## Volume per atom and density in crystals of the Cu3Au type

For 12 crystals of the Cu3Au type, the volume per atom and density given below were calculated with rSCAN using GPAW 26.7.0. Mean atomic mass is fixed by the formula and needs no calculation.

\begin{tabular}{lrrr}
\hline
crystal & volume per atom (Å³) & mean atomic mass (u) & density (g/cm³) \\
\hline
LuTl3 & 25.74 & 197.03 & 12.7 \\
VPd3 & 14.62 & 92.55 & 10.5 \\
LuIn3 & 23.63 & 129.86 & 9.1 \\
NaPb3 & 29.40 & 161.15 & 9.1 \\
LuGa3 & 18.00 & 96.03 & 8.9 \\
VZn3 & 13.46 & 61.77 & 7.6 \\
LaIn3 & 26.95 & 120.84 & 7.4 \\
YIn3 & 24.43 & 108.34 & 7.4 \\
ScIn3 & 22.54 & 97.35 & 7.2 \\
NaIn3 & 25.08 & 91.86 & 6.1 \\
LuAl3 & 18.07 & 63.98 & 5.9 \\
NaGe3 & 19.19 & 60.22 & 5.2 \\
\hline
\end{tabular}

Crystals with a larger volume per atom generally have a higher mean atomic mass. NaIn3 departs from this: its volume per atom is larger than that of ScIn3 (25.08 Å³ against 22.54 Å³), yet its mean atomic mass is lower (91.86 u against 97.35 u). The largest volume per atom, 29.40 Å³, belongs to NaPb3, the smallest, 13.46 Å³, to VZn3. The mean volume per atom is 24.53 Å³ for the 5 crystals that contain indium and 19.78 Å³ for the remainder.